GPAW was used with PBEsol to calculate the mean nearest-neighbour distance, ionisation energy and minimum direct gap of the 9 films that contain tin tabulated below.

```
crystal           crystal structure                    film  mean nearest-neighbour distance (Å)  ionisation energy (eV)  minimum direct gap (eV)
SnSiO4(110)                  C222_1                  15.3 Å                                 1.70                     8.3                      2.8
GeSnO4(001)                 P-42_1m                   6.1 Å                                 1.83                     7.9                      1.4
Sn2Pb3S5(010)                  C2/m                   5.8 Å                                 2.60                     4.3                      1.3
SnPb2Se3(11-20)               P-3m1                   8.6 Å                                 2.80                     4.5                      0.8
GeSn2Te2S(11-20)               P3m1                   8.4 Å                                 2.70                     4.6                      0.8
GeSnTeSe(010)                    Cm                   8.4 Å                                 2.70                     4.5                      0.6
K2Sn2AsP(10-10)                   –   7 Å, P at the surface                                 2.80                     3.1                      0.5
Sn2PbSe3(001)                     –  9 Å, Sn at the surface                                 2.91                     4.3                      0.2
SnPbTe2(110)                 P4/mmm                   9.5 Å                                 3.08                     4.1                      0.2
```

As a rule, though not without exception, a larger minimum direct gap is accompanied by a smaller mean nearest-neighbour distance in this set. One counter-example is SnPb2Se3(11-20), whose minimum direct gap of 0.8 eV is larger than the 0.6 eV of GeSnTeSe(010). Even so, its mean nearest-neighbour distance is larger, at 2.80 Å compared with 2.70 Å.